### Calculated band gap and ionisation energy for films that contain tantalum

For 8 films that contain tantalum, we calculated the band gap and ionisation energy with revTPSS, using VASP, and collect the results here. Structural relaxation was done separately, with PBEsol.

```json
[
  {"crystal": "YTaO4(010)", "crystal structure": "P2_1/c", "film": "9.9 Å", "band gap (eV)": 3.7, "ionisation energy (eV)": 7.4},
  {"crystal": "MgTa2O6(100)", "crystal structure": "P4_2/mnm", "film": "9.5 Å", "band gap (eV)": 3.5, "ionisation energy (eV)": 8.1},
  {"crystal": "TaAlO4(010)", "crystal structure": "C2/c", "film": "15.0 Å", "band gap (eV)": 3.2, "ionisation energy (eV)": 7.0},
  {"crystal": "TaInO4(001)", "crystal structure": "–", "film": "8 Å, O at the surface", "band gap (eV)": 2.8, "ionisation energy (eV)": 6.6},
  {"crystal": "TaNbO5(100)", "crystal structure": "Pmn2_1", "film": "5.8 Å", "band gap (eV)": 2.3, "ionisation energy (eV)": 6.1},
  {"crystal": "Ta2O5(010)", "crystal structure": "Pmmn", "film": "19.5 Å", "band gap (eV)": 1.0, "ionisation energy (eV)": 5.6},
  {"crystal": "Ta3In3Se4O8(001)", "crystal structure": "–", "film": "8 Å, Se at the surface", "band gap (eV)": 0.5, "ionisation energy (eV)": 6.0},
  {"crystal": "Ta3In3Te4O8(001)", "crystal structure": "–", "film": "8 Å, Te at the surface", "band gap (eV)": 0.2, "ionisation energy (eV)": 4.8}
]
```

The largest band gap in the table belongs to YTaO4(010) (3.7 eV), the smallest to Ta3In3Te4O8(001) (0.2 eV). Broadly, a higher ionisation energy goes with a larger band gap in this set. Compare MgTa2O6(100) and YTaO4(010): MgTa2O6(100) has the higher ionisation energy, 8.1 eV against 7.4 eV, yet its band gap of 3.5 eV is smaller than the 3.7 eV found for YTaO4(010). For the 3 crystals that contain indium, the mean band gap is 1.2 eV, compared with 2.7 eV for all other entries.